The following table holds the mean nearest-neighbour distance and density of 15 crystals that contain selenium. The values come from calculations in GPAW with PBEsol. The calculations do not determine the mean atomic mass, which the formula gives. Not all of these crystals are necessarily possible to make. Calculations of this type cannot decide that, and some exist only on paper.

```
crystal        structure  mean nearest-neighbour distance (Å)  density (g/cm³)  mean atomic mass (u)
GaCuSeS       I2_12_12_1                                 2.32            5.049                 61.08
As2Se5              Fdd2                                 2.37            4.403                 77.81
Cr3Ag2TeSe5S        P31m                                 2.42            6.890                 77.19
Mg3ZnSe2S2            Cm                                 2.42            3.199                 45.04
MnZn3Te3Se          Amm2                                 2.54            5.516                 89.11
AlGa2InSe6            R3                                 2.55            5.685                 75.51
In2SeS2               Cc                                 2.57            5.379                 74.55
Cd3Se2S             P3m1                                 2.57            5.436                 87.87
GaSe              I4/mcm                                 2.61            5.565                 74.35
Y2MgSe4           spinel                                 2.66            4.487                 74.00
LiBiSe2             P4mm                                 2.69            6.381                 93.47
LiAsSe2              R3m                                 2.70            4.827                 59.95
CdSnTeSe            P3m1                                 2.77            5.593                109.42
CrPb2TeSe2          P3m1                                 2.80            8.183                125.32
SnPb3Se2S2          Pmm2                                 2.86            7.505                120.30
```

As a tendency, the crystals with the higher mean atomic masses also have the higher densities. Compared with GaSe, As2Se5 has a higher mean atomic mass (77.81 u against 74.35 u) but a density that is lower (4.403 g/cm³ against 5.565 g/cm³). This pair runs against the tendency. Although the atoms of As2Se5 are heavier than those of GaSe, As2Se5 is the less dense crystal. The reason is the volume per atom, 29.3 Å³ for As2Se5 and 22.2 Å³ for GaSe. Density is mean atomic mass divided by this volume. For the 4 crystals that contain tellurium, the mean density is 6.545 g/cm³. The remaining entries average 5.265 g/cm³. The density ranges from 3.199 g/cm³ for Mg3ZnSe2S2 to 8.183 g/cm³ for CrPb2TeSe2.